The maximum atomic spin moments of 8 crystals that contain lanthanum were calculated with r2SCAN. The program was VASP. The results are in the table. All structures were first relaxed. This was done with PBE+U. The mean atomic mass was worked out from the formula. It is not a result of the calculations.

\begin{tabular}{lrrr}
\hline
crystal & structure & max. spin moment of an atom (μB) & mean atomic mass (u) \\
\hline
La3Cr5SiO14 & P3 & 2.89 & 40 \\
CsLaCrO4 & P4/nmm & 2.07 & 55 \\
Sr3LaV2O9 & P6\_3/mmc & 0.44 & 43 \\
SrLa2CoO5 & I4/mcm & 2.52 & 56 \\
Sr3LaFeO6 & R-3c & 4.04 & 50 \\
BaLaFe2O5 & Pmma & 3.89 & 52 \\
La3Fe5SiO14 & P3 & 4.03 & 41 \\
SrLaNiO4 & Cmcm & 1.05 & 50 \\
\hline
\end{tabular}

- Of all the crystals, Sr3LaFeO6 has the largest maximum atomic spin moment. It is 4.04 μB. At the other end stands Sr3LaV2O9, with 0.44 μB.
- Compare the maximum atomic spin moment with the mean atomic mass. No clear pattern appears.
- Split the table in two. The 3 crystals that contain iron have a mean maximum atomic spin moment of 3.99 μB. The rest have 1.79 μB.